Here are 12 point defects in crystals that contain oxygen. We calculated their change in volume per atom and distance to the site's neighbours with PET-OMat-S, using UPET 0.3.1.

<table>
<tr><th>crystal</th><th>crystal structure</th><th>defect</th><th>change in volume (%)</th><th>mean distance to neighbours (Å)</th></tr>
<tr><td>LuYGa2O6</td><td>Imm2</td><td>8.33% Cl</td><td>9.5</td><td>2.5126</td></tr>
<tr><td>HfTiO4</td><td>P-42_1m</td><td>N-doped, cell of 24 atoms</td><td>1.5</td><td>2.0950</td></tr>
<tr><td>BaSrTi2O6</td><td>Cm</td><td>16.7% N</td><td>1.3</td><td>2.0711</td></tr>
<tr><td>HfO2</td><td>P2_1/c</td><td>6.25% F</td><td>1.1</td><td>2.3064</td></tr>
<tr><td>Zr3TiO8</td><td>P-43m</td><td>6.25% N</td><td>0.7</td><td>1.8817</td></tr>
<tr><td>Ca2SnO4</td><td>Pbam</td><td>Au-doped, cell of 28 atoms</td><td>0.2</td><td>2.1887</td></tr>
<tr><td>Na3BiO4</td><td>Cmmm</td><td>6.25% N, −0.8% biaxial strain in the (001) plane</td><td>0.1</td><td>2.3919</td></tr>
<tr><td>HfWO5</td><td>Pmc2_1</td><td>10% P</td><td>-0.1</td><td>2.4468</td></tr>
<tr><td>La2O3</td><td>P-3m1</td><td>Ce-doped, cell of 30 atoms</td><td>-0.6</td><td>2.4741</td></tr>
<tr><td>In2Si2O7</td><td>C2/m</td><td>Zn-doped, cell of 33 atoms</td><td>-0.7</td><td>2.1689</td></tr>
<tr><td>LaSO</td><td>Cmce</td><td>8.33% N</td><td>-0.7</td><td>1.6452</td></tr>
<tr><td>Y2Si2O7</td><td>C2/m</td><td>16.7% Sc</td><td>-2.2</td><td>2.1488</td></tr>
</table>

What about the distance to the site's neighbours and the change in volume per atom? In this table I don't see a clear link between them. Which crystal has the largest distance to the site's neighbours? That's LuYGa2O6 with 8.33% Cl, at 2.5126 Å. The smallest belongs to LaSO with 8.33% N, at 1.6452 Å.